## Computed substitution energy, distance to the site's neighbours and change in volume per atom for bismuth-doped crystals

The table below lists the substitution energy, distance to the site's neighbours and change in volume per atom of 9 bismuth-doped crystals, all calculated with PET-OMAD-S in UPET 0.3.1.

```json
[
  {"crystal": "In4Sn3Pb", "crystal structure": "I-42m", "defect": "Bi-doped, cell of 32 atoms", "substitution energy (eV)": -0.2, "mean distance to neighbours (Å)": 3.14, "change in volume (%)": 0.0},
  {"crystal": "Te", "crystal structure": "P3_221", "defect": "Bi-doped, cell of 27 atoms", "substitution energy (eV)": -0.4, "mean distance to neighbours (Å)": 3.06, "change in volume (%)": 0.1},
  {"crystal": "IrTeSe", "crystal structure": "R3", "defect": "Bi-doped, cell of 24 atoms", "substitution energy (eV)": -0.2, "mean distance to neighbours (Å)": 2.73, "change in volume (%)": 0.4},
  {"crystal": "Hf4CoIr3Sb4", "crystal structure": "P-43m", "defect": "Bi-doped, cell of 24 atoms", "substitution energy (eV)": 1.0, "mean distance to neighbours (Å)": 2.97, "change in volume (%)": 0.7},
  {"crystal": "Ge4Te2SeS", "crystal structure": "Pm", "defect": "Bi-doped, cell of 32 atoms", "substitution energy (eV)": 1.1, "mean distance to neighbours (Å)": 2.94, "change in volume (%)": 1.4},
  {"crystal": "Ag", "crystal structure": "P6_3/mmc", "defect": "Bi-doped, cell of 48 atoms", "substitution energy (eV)": 0.5, "mean distance to neighbours (Å)": 2.96, "change in volume (%)": 1.6},
  {"crystal": "Si3Ge4Sn", "crystal structure": "Cm", "defect": "Bi-doped, cell of 32 atoms", "substitution energy (eV)": 1.1, "mean distance to neighbours (Å)": 2.70, "change in volume (%)": 2.5},
  {"crystal": "Si2Ge3Sn", "crystal structure": "P3m1", "defect": "Bi-doped, cell of 24 atoms", "substitution energy (eV)": 0.8, "mean distance to neighbours (Å)": 2.74, "change in volume (%)": 3.9},
  {"crystal": "Ge3Sn3N8", "crystal structure": "Imm2", "defect": "Bi-doped, cell of 28 atoms", "substitution energy (eV)": 1.9, "mean distance to neighbours (Å)": 2.20, "change in volume (%)": 4.2}
]
```

Bi-doped Ge3Sn3N8 has the highest substitution energy in the table, at 1.9 eV, and Bi-doped Te has the lowest substitution energy, at -0.4 eV. Broadly, where the substitution energy is higher, the change in volume per atom is larger too. Bi-doped Ge4Te2SeS and Bi-doped Si2Ge3Sn run against this pattern. Bi-doped Ge4Te2SeS has the higher substitution energy (1.1 eV vs. 0.8 eV), and still its change in volume per atom, 1.4 %, is smaller than the 3.9 % found for Bi-doped Si2Ge3Sn.

Each defect is neutral, and its energy is defined for atoms exchanged with the pure elements.